### Results for crystals that contain gallium: elastic constant C44, elastic constant C12, maximum zone-centre phonon frequency without LO shift and elastic constant C11

Below are calculated values of the elastic constant C44, elastic constant C12, maximum zone-centre phonon frequency without LO shift and elastic constant C11 for 13 crystals that contain gallium. The method is r2SCAN, and the program is the unnamed code.

```
crystal,structure,C44 (GPa),C12 (GPa),"max. phonon at Γ, no LO shift (cm⁻¹)",C11 (GPa)
BaGa2,P4/nmm,18.6,14.19,174,62.03
LuGa3,Cu3Au type,43.3,46.16,186,138.90
GaAgTe2,I-42d,24.2,37.90,201,62.69
Ta3GaRu2,P4/mmm,67.6,111.01,220,417.23
GaSb,zinc blende,43.6,36.87,223,86.36
Ga3BiAs2,I-4m2,43.9,22.42,245,114.21
Ga4Sb3P,P-43m,47.9,41.02,309,96.45
Ga3As2P,I-4m2,64.0,24.66,355,154.00
Al3GaIn2As6,P3m1,30.7,45.78,377,121.85
Nb2GaC,P6_3/mmc,143.2,94.79,632,324.12
Al5GaAs3N3,P3m1,51.6,71.25,738,172.78
AlGaTeO6,P-42_1m,133.9,172.76,816,304.10
AlGaBN3,P3m1,110.0,229.66,1091,316.76
```

Crystals with a higher maximum zone-centre phonon frequency without LO shift mostly have a higher elastic constant C44 as well. There are exceptions. Al3GaIn2As6 does not fit the pattern when set beside Ta3GaRu2. Its maximum zone-centre phonon frequency without LO shift is higher (377 cm⁻¹ against 220 cm⁻¹). Its elastic constant C44 is lower (30.7 GPa against 67.6 GPa).